The following table contains the density of states near the Fermi level, surface energy and mean nearest-neighbour distance of 13 films that contain boron. All values are calculated, using r2SCAN in the unnamed code.

| crystal | crystal structure | film | DOS within 0.2 eV of the Fermi level (states/eV per atom) | surface energy (J/m²) | mean nearest-neighbour distance (Å) |
|---|---|---|---|---|---|
| TiNbB2(010) | Amm2 | 4.9 Å | 0.92 | 3.75 | 2.036 |
| ThWB4(010) | Cmmm | 4.8 Å | 0.87 | 2.53 | 2.053 |
| ScNb2VB4(010) | Amm2 | 5.0 Å | 0.73 | 3.33 | 2.032 |
| W2B(101) | I4/mcm | 5.4 Å | 0.69 | 3.53 | 2.292 |
| LuNi2B2C(100) | I4/mmm | 3.5 Å | 0.51 | 2.41 | 1.794 |
| ScNbB2(100) | Pmn2_1 | 4.7 Å | 0.48 | 2.53 | 2.049 |
| HfB2(11-20) | P6/mmm | 10.9 Å | 0.39 | 3.79 | 2.016 |
| MgB2(10-11) | P6/mmm | 6.3 Å | 0.35 | 2.04 | 1.909 |
| TiB2(10-11) | P6/mmm | 6.1 Å | 0.33 | 3.23 | 1.905 |
| ThReB4(010) | Cmmm | 14.3 Å | 0.27 | 2.36 | 2.027 |
| MoB4(110) | Immm | 15.2 Å | 0.18 | 2.05 | 1.839 |
| YB6(111) | Pm-3m | 11.7 Å | 0.11 | 1.42 | 1.803 |
| AlB2(10-11) | P6/mmm | 10.2 Å | 0.08 | 1.53 | 1.894 |

A higher surface energy generally goes together with a higher density of states near the Fermi level in this table. HfB2(11-20) and ThWB4(010) run against this tendency. HfB2(11-20) has the higher surface energy of the two (3.79 J/m² against 2.53 J/m²), yet its density of states near the Fermi level is lower (0.39 states/eV per atom against 0.87 states/eV per atom). The mean surface energy is 3.20 J/m² among the 3 crystals that contain niobium and 2.49 J/m² among those that do not. The surface energy ranges from 1.42 J/m² for YB6(111) to 3.79 J/m² for HfB2(11-20).